### Crystals that contain calcium compared by band gaps

The following table collects calculated band gaps for 9 crystals that contain calcium. We obtain them with PBEsol+U in SIESTA. Before these calculations, the crystal structures were relaxed with PBE. The calculations do not produce the mean atomic mass. It follows from the formula.

```
crystal,structure,band gap (eV),mean atomic mass (u)
Ba3CaTi4O12,Im-3m,2.051,42
BaCa3Ti4O12,Im-3m,2.141,32
Sr2CaTi2O7,I4mm,2.171,35
SrCaTi4Pb2O12,I4/mmm,2.207,46
CaTi2PbO6,P4/mmm,2.219,44
SrCaTi2O6,I4mm,2.308,32
SrCaTi2O6,Pmm2,2.414,32
Ca2TiGeO6,R3,3.336,30
NaCaAsO4,Pnma,3.570,29
```

The band gap ranges from 2.051 eV for Ba3CaTi4O12 to 3.570 eV for NaCaAsO4. The band gap and the mean atomic mass tend to move in opposite directions: a larger band gap usually comes with a lower mean atomic mass. CaTi2PbO6 runs against this tendency: its band gap is larger than that of BaCa3Ti4O12 (2.219 eV against 2.141 eV), yet its mean atomic mass is higher (44 u against 32 u). Compare Sr2CaTi2O7 and SrCaTi4Pb2O12: the band gap is 2.171 eV and 2.207 eV, nearly equal, while the mean atomic mass is 35 u and 46 u. These calculations leave open whether every crystal here can be made. Some of them exist only on paper.